For 10 aluminium-doped crystals, we calculated the change in volume per atom and distance to the site's neighbours using PET-OMAD-S as implemented in UPET, and the results are collected here.

| crystal | crystal structure | defect | change in volume (%) | mean distance to neighbours (Å) |
|---|---|---|---|---|
| Si3GeO8 | P2/m | Al-doped, cell of 48 atoms | 0.0 | 1.87 |
| Zn2Cd2SeS3 | Cm | Al-doped, cell of 32 atoms | -1.2 | 2.30 |
| CaSi2 | CdI2 type | Al-doped, cell of 27 atoms | 0.5 | 2.43 |
| Si3Ge5 | Cm | Al-doped, cell of 32 atoms | 0.6 | 2.45 |
| SiGe4 | R-3m | Al-doped, cell of 70 atoms | 0.3 | 2.45 |
| CdGeAs2 | Amm2 | Al-doped, cell of 32 atoms | -0.5 | 2.48 |
| Rh | fcc | Al-doped, cell of 27 atoms | 0.0 | 2.66 |
| Ge3Sn5 | P-43m | Al-doped, cell of 32 atoms | 0.1 | 2.66 |
| RuSi | P2_13 | Al-doped, cell of 32 atoms | 0.2 | 2.71 |
| In3Ni5AgAu7 | Amm2 | Al-doped, cell of 32 atoms | -1.2 | 2.79 |

Here the change in volume per atom and the distance to the site's neighbours appear largely unrelated. The 5 crystals that contain silicon have a mean change in volume per atom of 0.3 %, compared with -0.6 % for the rest.